Calculated density and minimum direct gap for crystals that contain phosphorus

This table holds density and minimum direct gap for 11 crystals that contain phosphorus. The values come from LDA calculations run in SIESTA 5.4.2. Unlike the other columns, the mean atomic mass comes from the formula and was not calculated.

| crystal | structure | density (g/cm³) | mean atomic mass (u) | minimum direct gap (eV) |
|---|---|---|---|---|
| Li2CuPS4 | I-4 | 2.77 | 29.6 | 2.03 |
| GaBPN | P3m1 | 4.51 | 31.4 | 0.59 |
| AlGa4P4N | R3m | 4.11 | 44.4 | 0.18 |
| AlGa3P4 | Cm | 3.74 | 45.0 | 1.39 |
| KZnP | P6_3/mmc | 3.32 | 45.2 | 1.12 |
| Al4As3P | Cm | 3.44 | 45.5 | 1.76 |
| Al4As3P | Amm2 | 3.42 | 45.5 | 1.34 |
| RuP2 | Pnnm | 6.38 | 54.3 | 0.97 |
| In2BP3 | Imm2 | 4.70 | 55.6 | 0.49 |
| SrZn2P2 | P-3m1 | 4.79 | 56.1 | 0.98 |
| Ga3InAs2P2 | Cm | 4.95 | 67.0 | 0.72 |

In most pairs, the crystal with the higher mean atomic mass also has the higher density. An exception appears with Al4As3P (Amm2) (mean atomic mass 45.5 u, density 3.42 g/cm³) and GaBPN (mean atomic mass 31.4 u, density 4.51 g/cm³): the crystal with the higher mean atomic mass, Al4As3P (Amm2), has the lower density. For Al4As3P (Amm2) the volume per atom is 22.0 Å³, and for GaBPN it is 11.6 Å³. This is why Al4As3P (Amm2) ends up less dense, even with the heavier atoms. No crystal here exceeds the density of RuP2, which is 6.38 g/cm³, and none falls below that of Li2CuPS4, which is 2.77 g/cm³.